The table below lists the substitution energy and maximum gap near the Fermi level of 13 silicon-doped crystals, all calculated with r2SCAN in VASP.

```
crystal      crystal structure                      defect  substitution energy (eV)  max. gap near the Fermi level (eV)
Ag2CO3                  P2_1/m  Si-doped, cell of 36 atoms                    -3.387                               0.635
Mg2GeO4                 spinel  Si-doped, cell of 56 atoms                    -3.165                               4.229
Ga4CdO7                   C2/c  Si-doped, cell of 24 atoms                    -1.384                               2.682
GeS2                     I-42d  Si-doped, cell of 48 atoms                    -1.046                               2.967
MgGeP2                  Pna2_1  Si-doped, cell of 32 atoms                    -0.497                               1.718
GaAlN2                      Cm  Si-doped, cell of 36 atoms                     0.978                               3.481
Ga2In2AsP3                 R3m  Si-doped, cell of 32 atoms                     1.627                               0.722
Al3Ga4As5P2                R3m  Si-doped, cell of 42 atoms                     1.809                               1.273
CuBS2                    I-42d  Si-doped, cell of 32 atoms                     1.903                               1.883
Sc3AlN4                 I4/mmm  Si-doped, cell of 32 atoms                     1.988                               1.027
Al2GaInN4                   Cm  Si-doped, cell of 32 atoms                     2.394                               1.804
Sc2AlInO6                   R3  Si-doped, cell of 40 atoms                     3.552                               3.991
CaO                  rock salt  Si-doped, cell of 32 atoms                    11.173                               1.355
```

There is no evident connection here between the maximum gap near the Fermi level and the substitution energy. All defects are taken to be neutral, with energies given for exchange of atoms with the pure elements.